We report the change in volume per atom, substitution energy and density of states near the Fermi level of 6 fluorine-doped crystals that contain oxygen, calculated at the r2SCAN level with VASP 6.6.1.

| crystal | crystal structure | defect | change in volume (%) | substitution energy (eV) | DOS within 0.4 eV of the Fermi level (states/eV per atom) |
|---|---|---|---|---|---|
| IrO2 | Pa-3 | F-doped, cell of 24 atoms | 0.97 | -0.09 | 0.60 |
| HfTiW2O8 | Cmmm | F-doped, cell of 24 atoms | 1.30 | -0.25 | 0.31 |
| SrPd3O4 | Pm-3n | F-doped, cell of 32 atoms | 1.29 | -0.43 | 0.20 |
| TiNbIr2O8 | Cmmm | F-doped, cell of 24 atoms | 1.05 | -0.56 | 0.22 |
| RhO2 | P4_2/mnm | F-doped, cell of 24 atoms | 1.07 | -0.94 | 0.54 |
| CdO | rock salt | F-doped, cell of 32 atoms | 1.32 | -1.14 | 0.04 |

In broad terms, the change in volume per atom tends to be smaller where the density of states near the Fermi level is higher. Comparing F-doped HfTiW2O8 with F-doped SrPd3O4 illustrates a departure from the trend. With a density of states near the Fermi level of 0.31 states/eV per atom against 0.20 states/eV per atom, F-doped HfTiW2O8 might be expected to follow the pattern, yet its change in volume per atom of 1.30 % is larger than the 1.29 % found for F-doped SrPd3O4. The largest change in volume per atom in the table belongs to F-doped CdO (1.32 %), and the smallest to F-doped IrO2 (0.97 %).

All defects are treated as neutral, and their energies refer to atoms exchanged with the pure elements.